For 14 crystals that contain arsenic, the density and mean nearest-neighbour distance were calculated with PET-OMat-S+D3(BJ) using UPET and are given below. Unlike the other columns, the mean atomic mass requires no calculation beyond the formula.

| crystal | density (g/cm³) | mean atomic mass (u) | mean nearest-neighbour distance (Å) |
|---|---|---|---|
| GaAl3As4 (Amm2) | 4.097 | 56 | 2.455 |
| MgGeAs2 (I-42d) | 4.168 | 62 | 2.484 |
| Al5GaSb2As4 (P1) | 4.179 | 62 | 2.488 |
| Al3In3SbAs3P2 (P31m) | 4.532 | 69 | 2.490 |
| Al3Ga2InAs6 (P1) | 4.584 | 65 | 2.466 |
| AlGa2As3 (P3m1) | 4.731 | 65 | 2.456 |
| Cd2AsCl (R3m) | 4.749 | 84 | 2.620 |
| AlIn3SbAsP2 (Pm) | 4.846 | 79 | 2.531 |
| In5As2P3 (R3m) | 5.073 | 82 | 2.570 |
| BAs (zinc blende) | 5.240 | 43 | 2.066 |
| Ga3SbAs2 (Imm2) | 5.365 | 80 | 2.490 |
| In4SbAs2P (Pm) | 5.395 | 95 | 2.630 |
| Sb2As2Te3S3 (C2/m) | 5.616 | 87 | 2.647 |
| AsSe (P-3m1) | 5.715 | 77 | 2.640 |

The highest density belongs to AsSe (5.715 g/cm³). The lowest belongs to GaAl3As4 (4.097 g/cm³). In general, the density is higher where the mean nearest-neighbour distance is larger. Al3In3SbAs3P2 and BAs run against this tendency. The mean nearest-neighbour distance is 2.490 Å for Al3In3SbAs3P2 and 2.066 Å for BAs, but the density of Al3In3SbAs3P2, 4.532 g/cm³, is lower than that of BAs, 5.240 g/cm³.